Here are 16 point defects in crystals that contain oxygen, each with its maximum shift of a host atom, outward shift of the neighbours and defect formation energy as calculated by MACE-MPA-0. The calculations were run in MACE.

| crystal | crystal structure | defect | max. shift of a host atom (Å) | mean outward shift of neighbours (Å) | defect formation energy (eV) |
|---|---|---|---|---|---|
| Ba2NbGaO6 | P4/mmm | Nb-on-Ga antisite, cell of 40 atoms | 0.1 | -0.05 | -2.898 |
| NbPbO3 | cubic perovskite | Pb vacancy, cell of 39 atoms | 0.1 | 0.06 | -1.580 |
| Y2O3 | P-3m1 | O vacancy (6-fold site), cell of 29 atoms | 0.1 | 0.11 | -0.025 |
| CaTaO3 | cubic perovskite | Ca vacancy, cell of 39 atoms | 0.1 | 0.13 | 0.234 |
| ZrHf2GeO8 | P2/m | Zr-on-Hf antisite, cell of 24 atoms | 0.0 | 0.03 | 0.671 |
| Li4SO3 | P3m1 | Li vacancy (site 4 of 4), cell of 31 atoms | 0.3 | 0.01 | 1.165 |
| Si2P2O | Cmc2_1 | P vacancy, cell of 29 atoms | 0.6 | -0.45 | 2.075 |
| Zn4GeSnO8 | F-43m | Zn vacancy, cell of 27 atoms | 0.2 | 0.11 | 4.790 |
| Sr2HfSnO6 | C2/m | O vacancy (4-fold site), cell of 29 atoms | 0.6 | -0.07 | 5.024 |
| BaSrTi2O6 | Amm2 | O vacancy (site 2 of 4), cell of 29 atoms | 0.2 | 0.13 | 5.114 |
| Zr2HfTiO8 | Cmm2 | O vacancy (site 4 of 4), cell of 23 atoms | 0.3 | 0.17 | 5.549 |
| Zr2SiGeO8 | I-4 | O vacancy (next to 1 Si), cell of 23 atoms | 0.1 | -0.08 | 5.592 |
| Mg3ZnO4 | Pm-3m | Mg vacancy, cell of 31 atoms | 0.1 | 0.12 | 6.105 |
| MgZnSiO4 | Imma | Mg vacancy, cell of 27 atoms | 0.2 | 0.10 | 7.232 |
| MgAl4CdO8 | F-43m | O vacancy (next to 3 Al and 1 Mg), cell of 27 atoms | 0.2 | -0.06 | 7.840 |
| Zn2Al3InO8 | Cm | Al vacancy (site 1 of 3), cell of 27 atoms | 0.4 | 0.20 | 11.170 |

The outward shift of the neighbours ranges from -0.45 Å for the P vacancy in Si2P2O up to 0.20 Å for the Al vacancy in Zn2Al3InO8. There is no evident pattern connecting the defect formation energy with the outward shift of the neighbours among these crystals. Of the crystals in the table, 3 contain silicon. Their mean outward shift of the neighbours is -0.14 Å, against 0.07 Å for the others. The defects considered here are neutral, and their energies refer to atoms exchanged with the pure elements.